# Aluminium vacancies: calculated defect formation energy, maximum shift of a host atom, density of states near the Fermi level and outward shift of the neighbours

The following table summarizes the defect formation energy, maximum shift of a host atom, density of states near the Fermi level and outward shift of the neighbours of 9 aluminium vacancies, as calculated with the unnamed code at the r2SCAN level.

| crystal | crystal structure | defect | defect formation energy (eV) | max. shift of a host atom (Å) | DOS within 0.4 eV of the Fermi level (states/eV per atom) | mean outward shift of neighbours (Å) |
|---|---|---|---|---|---|---|
| ZrAl3 | I4/mmm | Al vacancy (site 3 of 3), cell of 39 atoms | 1.9 | 0.05 | 0.281 | −0.008 |
| ThLuAl6 | P-6m2 | Al vacancy (12-fold site), cell of 23 atoms | 1.7 | 0.05 | 0.344 | −0.004 |
| Y2AlSi2 | Immm | Al vacancy, cell of 34 atoms | 2.0 | 0.06 | 0.462 | −0.040 |
| Ti3AlN4 | P3m1 | Al vacancy, cell of 31 atoms | 2.4 | 0.88 | 0.377 | 0.352 |
| Ti6AlSiC4 | P-6m2 | Al vacancy, cell of 47 atoms | 3.1 | 0.06 | 0.378 | 0.005 |
| Nb6AlGa | Pm-3 | Al vacancy, cell of 31 atoms | 4.1 | 0.02 | 1.199 | 0.015 |
| TiNbAl12W2 | I4/mmm | Al vacancy (next to 8 Al, 1 Nb, 1 Ti and 2 W), cell of 31 atoms | 1.9 | 0.13 | 0.250 | −0.052 |
| AlSi2O6 | C222 | Al vacancy, cell of 35 atoms | 16.2 | 0.15 | 0.702 | −0.119 |
| Al6CoRh2Ru3 | Cmmm | Al vacancy (14-fold site), cell of 35 atoms | 4.4 | 0.09 | 0.563 | −0.023 |

Crystals with a higher density of states near the Fermi level tend to have a higher defect formation energy as well. An exception is found for the Al vacancy in ThLuAl6 and the Al vacancy in TiNbAl12W2. The density of states near the Fermi level of the Al vacancy in ThLuAl6 is higher (0.344 states/eV per atom against 0.250 states/eV per atom), yet its defect formation energy is lower (1.7 eV against 1.9 eV). The mean density of states near the Fermi level amounts to 0.335 states/eV per atom for the 3 crystals that contain titanium and to 0.592 states/eV per atom for the others.